# Films that contain aluminium, with calculated ionisation energy, band gap and electron affinity

Below are 13 films that contain aluminium. For each, the table gives ionisation energy, band gap and electron affinity as calculated with HSE06@PBE in GPAW 26.7.0. Relaxation of the structures was done earlier, with r2SCAN.

```
crystal           crystal structure    film  ionisation energy (eV)  band gap (eV)  electron affinity (eV)
Al2GaAs2P(11-20)               P3m1   7.9 Å                    5.76            1.9                     3.9
AlGaInP3(010)                    Cm   7.9 Å                    5.92            2.1                     3.8
AlInAs2(11-20)                  R3m   4.2 Å                    5.80            2.4                     3.4
GaAlAs2(100)                 Pmn2_1   8.1 Å                    5.56            1.7                     3.8
Al2O3(11-20)                    R3m   6.0 Å                    7.98            5.8                     2.1
AlN(110)                zinc blende  10.8 Å                    6.47            3.9                     2.6
AlGaInAs3(11-20)               P3m1   6.2 Å                    5.52            1.0                     4.5
AlGa2N3(100)                   Imm2   9.5 Å                    6.61            3.2                     3.4
AlIn2As3(100)                 I-4m2   8.4 Å                    5.35            1.7                     3.7
AlInO3(11-20)                   R3m   9.7 Å                    6.92            2.9                     4.0
CaLaAlO4(100)                  I4mm   9.3 Å                    5.56            4.2                     1.4
AlGaS3(010)                      Cc   9.6 Å                    7.10            3.1                     4.0
AlSb(110)               zinc blende  10.9 Å                    5.16            1.2                     4.0
```

The largest electron affinity is that of AlGaInAs3(11-20), at 4.5 eV. The smallest electron affinity is that of CaLaAlO4(100), at 1.4 eV. Electron affinity and band gap tend to move in opposite directions. Where the electron affinity is larger, the band gap is mostly smaller. An example that breaks the trend is AlGaS3(010), whose electron affinity of 4.0 eV is larger than the 3.7 eV of AlIn2As3(100), but whose band gap of 3.1 eV is larger than the 1.7 eV of AlIn2As3(100). The mean electron affinity is 2.5 eV over the 3 crystals that contain oxygen. Over the others it is 3.7 eV.